## Density and volume per atom, computed for crystals that contain phosphorus

The following table gives density and volume per atom for 9 crystals that contain phosphorus, as calculated by SevenNet at the SevenNet-l3i5 level. The mean atomic mass listed for each crystal follows directly from its formula.

| crystal | mean atomic mass (u) | density (g/cm³) | volume per atom (Å³) |
|---|---|---|---|
| Ni2P (antifluorite) | 49 | 6.783 | 12.107 |
| Ta2BP (R-3m) | 101 | 11.843 | 14.151 |
| WP2 (C2/m) | 82 | 9.165 | 14.843 |
| HfMoP2 (P-3m1) | 84 | 8.428 | 16.570 |
| ZnSiAsP (R3m) | 50 | 3.957 | 20.915 |
| Na2Zn2SbP (P4mm) | 55 | 4.164 | 21.899 |
| AlGaAsP (I2_12_12_1) | 51 | 3.804 | 22.112 |
| AlInP2 (P3m1) | 51 | 3.600 | 23.496 |
| Ga2In2SbP3 (R3m) | 73 | 4.708 | 25.738 |

Volume per atom and density tend to move in opposite directions across the table. The tendency does not hold for WP2 compared with Ni2P. Although WP2 has the larger volume per atom (14.843 Å³, against 12.107 Å³ for Ni2P), its density of 9.165 g/cm³ is higher than the 6.783 g/cm³ of Ni2P.

Density is higher for WP2 than for Ni2P. The volume per atom of WP2 is larger, so this is due to its heavier atoms: 82 u against 49 u. Volume per atom ranges from 12.107 Å³ for Ni2P to 25.738 Å³ for Ga2In2SbP3.